Calculated values for crystals that contain magnesium, band gaps

The following table gives calculated band gaps for 10 crystals that contain magnesium. The calculations used PBE and were carried out in GPAW 26.7.0. Note for newcomers: the mean atomic mass column comes from the chemical formula, not from the calculations.

| crystal | structure | mean atomic mass (u) | band gap (eV) |
|---|---|---|---|
| Mg2TeS | P3m1 | 52 | 1.4 |
| Mg2ZrSiO6 | R3 | 26 | 4.7 |
| Mg2Cd | Cmcm | 54 | 0.0 |
| MgNb2O6 | Cmmm | 34 | 2.3 |
| MgZnGeSnO6 | R3 | 38 | 2.2 |
| Mg3CdNi2Te6 | Pm | 89 | 0.0 |
| MgZn2CdTe3Se | Pm | 91 | 0.9 |
| LiMgCd | half-Heusler | 48 | 0.0 |
| Mg4SiGeSn2O12 | R3 | 31 | 2.6 |
| Mg3In3SiGe | P1 | 65 | 0.0 |

Sorting by band gap and by mean atomic mass gives broadly opposite orders, since crystals with a larger band gap tend to have a lower mean atomic mass. MgZn2CdTe3Se and Mg2Cd go against this tendency. The band gap of MgZn2CdTe3Se (0.9 eV) is larger than that of Mg2Cd (0.0 eV), yet its mean atomic mass (91 u) is higher than the mean atomic mass of Mg2Cd (54 u).